Crystals that contain aluminium: computed density and mean nearest-neighbour distance

The table lists the density and mean nearest-neighbour distance of 9 crystals that contain aluminium, which we calculate with PBEsol in SIESTA. The mean atomic mass does not come from the calculations. It follows from the formula.

| crystal | density (g/cm³) | mean atomic mass (u) | mean nearest-neighbour distance (Å) |
|---|---|---|---|
| La2ScAlO6 (R-3) | 6.195 | 45 | 2.0303 |
| Al3CoCu3 (Imm2) | 6.296 | 47 | 2.4881 |
| AlIn3N4 (Pm) | 6.201 | 53 | 2.0310 |
| TiAl4W (Amm2) | 6.165 | 57 | 2.6772 |
| AlInAsN (P3m1) | 5.022 | 58 | 2.1152 |
| NbAlCo2 (P4/mmm) | 7.902 | 59 | 2.5010 |
| LiAlCuAu (F-43m) | 8.931 | 74 | 2.6100 |
| BaAl2In2 (Imm2) | 5.361 | 84 | 2.9135 |
| Al2InBi3 (P6/mmm) | 8.135 | 133 | 3.0220 |

The mean nearest-neighbour distance spans from 2.0303 Å for La2ScAlO6 to 3.0220 Å for Al2InBi3. Sorting by mean atomic mass, we find that the mean nearest-neighbour distance mostly rises along with it. A comparison of NbAlCo2 and TiAl4W runs against this tendency. NbAlCo2 has the higher mean atomic mass of the two (59 u against 57 u), while its mean nearest-neighbour distance (2.5010 Å) is smaller than that of TiAl4W (2.6772 Å). TiAl4W and AlInAsN have nearly the same mean atomic mass (57 u and 58 u), but clearly different values of the mean nearest-neighbour distance (2.6772 Å and 2.1152 Å).